## Electron affinity, ionisation energy and minimum direct gap of films that contain gallium

We ran HSE06@PBE in GPAW 26.7.0 on 13 films that contain gallium. What came out is the electron affinity, ionisation energy and minimum direct gap you see in the table. One thing to know: the crystal structures came from an earlier relaxation with r2SCAN.

| crystal | crystal structure | film | electron affinity (eV) | ionisation energy (eV) | minimum direct gap (eV) |
|---|---|---|---|---|---|
| GaP(110) | zinc blende | 9.6 Å | 4.106 | 5.76 | 2.393 |
| AlGa5N6(10-10) | P31m | 4.8 Å | 3.810 | 6.38 | 2.568 |
| Ga5As2P3(100) | C2 | 13.1 Å | 3.530 | 5.15 | 1.769 |
| GaB2N3(100) | Imm2 | 5.4 Å | 3.090 | 6.73 | 3.984 |
| Ga4InP5(010) | Cm | 5.8 Å | 4.662 | 5.79 | 1.555 |
| Al2GaAs3(010) | Imm2 | 18.3 Å | 3.929 | 5.54 | 2.223 |
| LiGaO2(010) | Pna2_1 | 9.6 Å | 3.255 | 7.80 | 4.546 |
| LiGaSe2(110) | I-42d | 6.2 Å | 3.198 | 6.53 | 3.358 |
| Al3Ga3Sb2As4(010) | Cm | 18.8 Å | 3.832 | 5.00 | 1.326 |
| Al2Ga2AsP3(010) | Cm | 9.8 Å | 4.195 | 5.84 | 1.994 |
| AlGaAsP(010) | Cm | 11.8 Å | 3.960 | 5.72 | 2.308 |
| Li3Al2GaO6(010) | C2/m | 12.8 Å | 2.123 | 7.29 | 5.173 |
| Ga2InP3(110) | Cmc2_1 | 7.7 Å | 3.440 | 5.95 | 2.602 |

Which crystal has the largest minimum direct gap? That's Li3Al2GaO6(010), at 5.173 eV. The smallest belongs to Al3Ga3Sb2As4(010), at 1.326 eV. Now compare the minimum direct gap with the ionisation energy. A larger minimum direct gap mostly comes with a higher ionisation energy. But look at Al2GaAs3(010) and Ga4InP5(010). Al2GaAs3(010) has the larger minimum direct gap, 2.223 eV against 1.555 eV. Yet its ionisation energy is lower: 5.54 eV against 5.79 eV. Same thing with GaP(110) and Al2Ga2AsP3(010). Look at minimum direct gap first. GaP(110) is at 2.393 eV and Al2Ga2AsP3(010) is at 1.994 eV, so GaP(110) has the larger minimum direct gap. Now ionisation energy. GaP(110) is at 5.76 eV and Al2Ga2AsP3(010) is at 5.84 eV. So the ionisation energy of GaP(110) is lower.